### Crystals that contain aluminium compared by density, volume per atom and formation energy

For 14 crystals that contain aluminium, the table gives the density, volume per atom and formation energy as calculated with r2SCAN+rVV10 in the unnamed code. The formula fixes the mean atomic mass, so no calculation enters it.

```
crystal,density (g/cm³),mean atomic mass (u),volume per atom (Å³),formation energy (eV/atom)
AlB2N3 (R32),2.5,15,9.9,-0.93
Al2S3 (R-3c),2.9,30,17.1,-1.30
Y2ScAl3N6 (C2/m),4.9,32,10.9,-1.60
LaAl2GaO6 (R3),5.8,36,10.3,-3.05
Y2Al8Co (P4/mmm),3.9,41,17.7,-0.46
AlInCu2O4 (P-3m1),5.9,42,11.6,-1.74
TaAlO4 (Pc),7.8,45,9.7,-3.23
Ti6AlNi (Pm-3),5.0,47,15.6,-0.20
Al2GaSbAsP (P1),4.1,59,23.7,-0.45
TiTaAl2 (P2/m),7.0,71,16.7,-0.14
Al2CuIr (Heusler),9.7,77,13.2,-0.62
TiAlCuPt (F-43m),9.8,83,14.2,-0.77
AlGa6InSb6As2 (Imm2),5.4,90,27.8,-0.21
AlGa3Bi2As2 (Cmm2),6.2,100,26.8,-0.17
```

Where the mean atomic mass is higher, the density tends to be higher too. Compare AlGa6InSb6As2 and TaAlO4. The mean atomic mass of AlGa6InSb6As2 is higher, 90 u against 45 u, but its density is lower: 5.4 g/cm³ against 7.8 g/cm³. The volume per atom explains the result. For AlGa6InSb6As2 it is 27.8 Å³, for TaAlO4 only 9.7 Å³. Since density is the mean atomic mass divided by this volume, AlGa6InSb6As2 ends up less dense even though its atoms weigh more. Likewise, Al2GaSbAsP has a higher mean atomic mass than LaAl2GaO6 (59 u against 36 u), and still its density of 4.1 g/cm³ is lower than the 5.8 g/cm³ we compute for LaAl2GaO6. We see that Al2GaSbAsP is less dense than LaAl2GaO6 despite its heavier atoms. Each atom of Al2GaSbAsP takes up 23.7 Å³, while each atom of LaAl2GaO6 takes up 10.3 Å³. Because density is mass per atom divided by volume per atom, the larger volume decides the outcome.